Density of states near the Fermi level, maximum zone-centre phonon frequency without LO shift and volume per atom computed for crystals that contain scandium

SIESTA was used to calculate density of states near the Fermi level, maximum zone-centre phonon frequency without LO shift and volume per atom at the WC level for 8 crystals that contain scandium, and the table reports the values obtained.

```
crystal              DOS within 0.2 eV of the Fermi level (states/eV per atom)  max. phonon at Γ, no LO shift (cm⁻¹)  volume per atom (Å³)
ScNbB4 (P6/mmm)                                                          0.157                                 847.5                  9.40
ScAl2 (cubic Laves)                                                      0.614                                 484.4                 17.86
LaSc3B (Pm-3m)                                                           1.435                                 424.8                 22.23
ScHfSi (P6_3/mmc)                                                        1.058                                 339.8                 18.13
ScS (rock salt)                                                          0.504                                 321.0                 17.10
ScN (rock salt)                                                          0.029                                 311.7                 11.20
LaSc3N (Pm-3m)                                                           1.290                                 297.0                 19.63
ScSe (rock salt)                                                         0.608                                 239.4                 20.04
```

On the whole, volume per atom follows density of states near the Fermi level. Entries with a higher density of states near the Fermi level mostly show a larger volume per atom. ScHfSi and ScSe deviate from this tendency. ScHfSi has the higher density of states near the Fermi level of the two (1.058 states/eV per atom against 0.608 states/eV per atom), yet its volume per atom is smaller than that of ScSe (18.13 Å³ against 20.04 Å³). Of all entries, LaSc3B has the highest density of states near the Fermi level, 1.435 states/eV per atom, and ScN the lowest, 0.029 states/eV per atom.